Crystals that contain palladium: Fermi velocity and degree of spin polarisation near the Fermi level

Here we collect calculated Fermi velocity and degree of spin polarisation near the Fermi level for 16 crystals that contain palladium. The calculations used r2SCAN and were run in VASP 6.6.1. We took the structures as relaxed with PBEsol and did not relax them again. The mean atomic mass in the table is not a result of the calculations. It follows directly from the formula.

| crystal | structure | mean atomic mass (u) | mean Fermi velocity (×10⁵ m/s) | degree of spin polarisation (%) |
|---|---|---|---|---|
| FePd2Pt | F-43m | 116 | 3.404 | 29.7 |
| FePd2Pt | Pmmm | 116 | 3.931 | 48.4 |
| FeCoPdPt | Pmmm | 104 | 5.101 | 30.2 |
| MnCoPdPt | P4mm | 104 | 3.757 | 56.0 |
| Fe2PdPt | P3m1 | 103 | 3.864 | 61.1 |
| VPd3 | I4/mmm | 93 | 3.426 | 47.7 |
| MnPd2Ge | Heusler | 85 | 7.232 | 5.3 |
| NiPd | R-3m | 83 | 4.831 | 51.9 |
| NiPd | P4/nmm | 83 | 3.738 | 60.4 |
| FeNiPd2 | P2/m | 82 | 3.925 | 63.9 |
| FePd | R-3m | 81 | 4.152 | 67.8 |
| CoNiPd | P3m1 | 75 | 3.467 | 72.2 |
| FeCoPd | P3m1 | 74 | 2.887 | 73.1 |
| Co3Pd | Imm2 | 71 | 3.620 | 69.1 |
| Co3Pd | P-6m2 | 71 | 3.624 | 66.2 |
| FeCo2Pd | I4/mmm | 70 | 4.293 | 62.8 |

The degree of spin polarisation near the Fermi level and the mean atomic mass tend to move in opposite directions here: a higher degree of spin polarisation near the Fermi level usually comes with a lower mean atomic mass. The trend does not hold for FePd2Pt (Pmmm) and MnPd2Ge. The degree of spin polarisation near the Fermi level is 48.4 % for FePd2Pt (Pmmm) and 5.3 % for MnPd2Ge, while the mean atomic mass is 116 u and 85 u respectively, so the mean atomic mass of FePd2Pt (Pmmm) is higher. The degree of spin polarisation near the Fermi level ranges from 5.3 % for MnPd2Ge to 73.1 % for FeCoPd.